**Formation energy, density, minimum direct gap and mean nearest-neighbour distance of crystals that contain tin**

For 11 crystals that contain tin, the formation energy, density, minimum direct gap and mean nearest-neighbour distance were calculated with PBEsol. The calculations were run in the unnamed code, and the results are collected in the table below.

```
crystal	structure	formation energy (eV/atom)	density (g/cm³)	minimum direct gap (eV)	mean nearest-neighbour distance (Å)
SnSO4	Pnma	-1.456	4.28	4.07	1.6174
Be4SnSe4S	Imm2	-0.627	4.36	0.92	2.2591
BeAg2SnS4	I-4	-0.465	4.76	0.85	2.2449
Mg3CdSiSnO8	R3m	-2.251	4.93	1.87	1.8900
Ti3SnO8	Immm	-2.742	5.00	1.73	1.9561
SnSeS	Imma	-0.392	5.13	0.27	2.6231
Ba2SnO4	Pnma	-2.307	5.84	2.88	2.1172
BaSrZrSnO6	Pmmm	-2.840	6.30	3.72	2.2239
HfTiSn2O6	I4mm	-2.424	7.00	2.28	2.0003
Zr2Hf2SnO10	R-3m	-3.087	8.38	3.17	2.1851
SnPb3O6	R-3	-1.201	9.63	1.39	2.1787
```

Crystals with a larger minimum direct gap tend to have a lower formation energy. SnSO4 and Ti3SnO8 run against this tendency. SnSO4 has the larger minimum direct gap (4.07 eV against 1.73 eV), yet its formation energy is higher (-1.456 eV/atom against -2.742 eV/atom).